Calculated maximum shift of a host atom and gap between filled and empty levels of silicon vacancies

The table lists the maximum shift of a host atom and gap between filled and empty levels of 8 silicon vacancies, calculated with PBE in GPAW.

```
crystal,crystal structure,defect,max. shift of a host atom (Å),gap between filled and empty levels (eV)
Ge2SiN4,Cc,"Si vacancy, cell of 27 atoms",0.2,0.1
Si5Ge3,C2/c,"Si vacancy (site 2 of 3), cell of 31 atoms",0.3,0.0
SiC,P6_3mc,"Si vacancy (site 2 of 2), cell of 31 atoms",0.3,0.4
Si7Ge5,P3m1,"Si vacancy (site 4 of 7), cell of 47 atoms",0.4,0.0
Si4Ge3Sn,Cm,"Si vacancy (next to 1 Ge, 1 Si and 2 Sn), cell of 31 atoms",0.5,0.0
YTaSi2O8,I-4m2,"Si vacancy (site 1 of 2), cell of 35 atoms",0.5,2.0
SiGeO4,C222_1,"Si vacancy, cell of 23 atoms",0.5,1.1
SiGe,Cm,"Si vacancy (site 4 of 5), cell of 29 atoms",2.2,0.0
```

No consistent trend connects the maximum shift of a host atom with the gap between filled and empty levels in this table.